Using GPAW at the PBEsol level, the formation energy, Young's modulus and Debye temperature were obtained for 11 crystals with the Heusler structure. They are listed below.

```
crystal  formation energy (eV/atom)  Young's modulus (GPa)  elastic Debye temperature (K)
Al2RhRu                      -0.886                    312                          547.1
TaAlRu2                      -0.700                    358                          469.9
LuTiRu2                      -0.483                    200                          346.7
KNa2P                        -0.282                     38                          311.7
TaFe2W                        0.006                    171                          289.9
KNa2As                       -0.364                     35                          259.3
KNa2Sb                       -0.441                     34                          232.4
KNa2Bi                       -0.408                     30                          182.7
ZnPd2Bi                      -0.257                     31                          124.3
LaZnHg2                      -0.403                     25                          106.8
LaAlHg2                      -0.429                     21                          101.0
```

The Debye temperature and the Young's modulus tend to rise together. Al2RhRu and TaAlRu2 go against this: Al2RhRu has the higher Debye temperature (547.1 K against 469.9 K), yet its Young's modulus is lower (312 GPa against 358 GPa). Along KNa2P 311.7 K, KNa2As 259.3 K, KNa2Sb 232.4 K, KNa2Bi 182.7 K, where one element moves down its group, the Debye temperature falls throughout. Of all the entries, Al2RhRu has the highest Debye temperature, at 547.1 K. The lowest is that of LaAlHg2, at 101.0 K. Crystals that contain ruthenium (3 of them) have an average Debye temperature of 454.6 K, and the others one of 201.0 K.